# A table of Fermi velocities for crystals with the rock-salt structure

We report the Fermi velocities of 10 crystals with the rock-salt structure, calculated at the PBE level with PySCF 2.15.1. All structures had previously been relaxed at the PBEsol level. Unlike the other columns, the mean atomic mass comes from the formula alone.

| crystal | mean atomic mass (u) | mean Fermi velocity (×10⁵ m/s) |
|---|---|---|
| HoBi | 187.0 | 0.3 |
| CeO | 78.1 | 1.3 |
| LaTe | 133.3 | 8.4 |
| NbC | 52.5 | 8.3 |
| GdBi | 183.1 | 7.5 |
| SnC | 65.4 | 6.4 |
| SbTe | 124.7 | 13.6 |
| RuSi | 64.6 | 3.7 |
| NiSi | 43.4 | 8.0 |
| LaS | 85.5 | 8.5 |

The tabulated values show no consistent link between Fermi velocity and mean atomic mass.